**Data on crystals of space group C2/m: effective electron mass and minimum optical phonon frequency**

The table below lists the effective electron mass and minimum optical phonon frequency of 12 crystals of space group C2/m, calculated with PBEsol in the unnamed plane-wave code.

```
crystal     electron mass (mₑ)  min. optical phonon at Γ (cm⁻¹)
HfTiO4                   2.100                               35
Mg2Nb2O7                 1.876                               35
Ti3Pb2O8                 1.279                               73
Rb2CuAuO2                1.038                               38
ScIn2Cu3O6               0.630                               59
Sc2AlIn2N5               0.513                              112
YSc2In2N5                0.479                              114
Y2Sc2InN5                0.354                               96
MgSb2O6                  0.279                              -46
YGa4N5                   0.152                             -116
In2O3                    0.152                               44
SrCaCd4P4                0.098                               59
```

Sorting the entries by minimum optical phonon frequency gives no recognizable pattern in the effective electron mass. Averaged over the 4 crystals that contain scandium, the minimum optical phonon frequency is 95 cm⁻¹, compared with 15 cm⁻¹ for the rest. For minimum optical phonon frequency, the extremes are YSc2In2N5 with 114 cm⁻¹ and YGa4N5 with -116 cm⁻¹. Imaginary phonon frequencies appear in the table as negative values, and their presence means that the structure is not stable in this form.